Each of the 19 crystals of space group Pmm2 in the table was calculated with PET-OMat-S in UPET, and the rows give the resulting formation energy, longitudinal speed of sound, transverse speed of sound and shear modulus.

```
crystal      formation energy (eV/atom)  longitudinal speed of sound (km/s)  transverse speed of sound (km/s)  shear modulus (GPa)
Ag2AuIr                           0.257                                3.54                              1.39                29.06
Co3Ni2Cu3                         0.100                                5.51                              2.81                71.08
LuZrHf2                           0.045                                3.79                              2.23                54.15
Ga5BSb5As                         0.020                                3.96                              2.13                24.36
In3Ni6CuAu2                      −0.004                                4.19                              2.02                39.81
Fe3Co4Ni5                        −0.053                                5.82                              3.19                89.21
MnFeNi5Pt                        −0.156                                5.30                              2.97                92.80
AlNi2Cu                          −0.267                                5.78                              2.95                64.52
VNi2Si                           −0.309                                6.13                              2.73                52.25
NiPtSiGe                         −0.335                                4.50                              2.09                45.28
Ni2PtSi                          −0.343                                4.72                              1.76                35.94
TiNbSi2                          −0.444                                6.52                              3.39                60.78
La4Mn3FeSi4                      −0.527                                3.18                              2.21                29.00
MgCuSeS                          −0.649                                4.44                              1.68                10.56
TaWCN                            −0.659                                6.78                              4.05               246.75
TaMoCN                           −0.690                                7.41                              4.39               225.57
CaCdSeS                          −1.211                                3.82                              1.53                 8.38
HfTaNb2N4                        −1.263                                6.85                              3.78               161.40
Zr2HfTiN4                        −1.716                                6.97                              3.99               134.32
```

As a rule, where the transverse speed of sound is higher, the shear modulus is higher too. The transverse speed of sound of Ga5BSb5As is higher than that of Ni2PtSi, 2.13 km/s compared with 1.76 km/s, and still its shear modulus is lower: 24.36 GPa for Ga5BSb5As, 35.94 GPa for Ni2PtSi. In the transverse speed of sound column, the top value is found for TaMoCN and the bottom value for Ag2AuIr, 4.39 km/s and 1.39 km/s respectively. Although TaWCN (4.05 km/s) and Zr2HfTiN4 (3.99 km/s) hardly differ in transverse speed of sound, the shear modulus is 246.75 GPa for the first and 134.32 GPa for the second. If only the 4 crystals that contain nitrogen are taken, the mean transverse speed of sound is 4.05 km/s. For the crystals that remain it is 2.34 km/s. Not all of the crystals here are known to be makeable. Some exist only on paper, and the calculations do not settle the question.